The following electron affinity and band gap of 8 films with (110) faces were calculated with SIESTA at the PBE+D3 level.

```
crystal        crystal structure                    film  electron affinity (eV)  band gap (eV)
CdO(110)             zinc blende                   3.6 Å                   4.570          1.176
Zn5Se3O2(110)                  –  10 Å, O at the surface                   4.455          0.553
CdS(110)             zinc blende                  12.4 Å                   4.217          1.683
ZnSe(110)            zinc blende                   8.0 Å                   3.784          2.071
Zn5Se3S2(110)                  –  10 Å, S at the surface                   3.777          1.945
InSb(110)            zinc blende                   9.4 Å                   3.635          0.796
AlN(110)             zinc blende                   7.7 Å                   3.164          2.365
H4BrN(110)                 P-43m                   5.6 Å                   1.492          4.146
```

In general, the electron affinity is smaller where the band gap is larger. CdS(110) and InSb(110) go against this tendency: CdS(110) has the larger band gap (1.683 eV against 0.796 eV), yet its electron affinity is larger (4.217 eV against 3.635 eV). CdO(110) has the largest electron affinity in the table (4.570 eV), and H4BrN(110) has the smallest electron affinity (1.492 eV).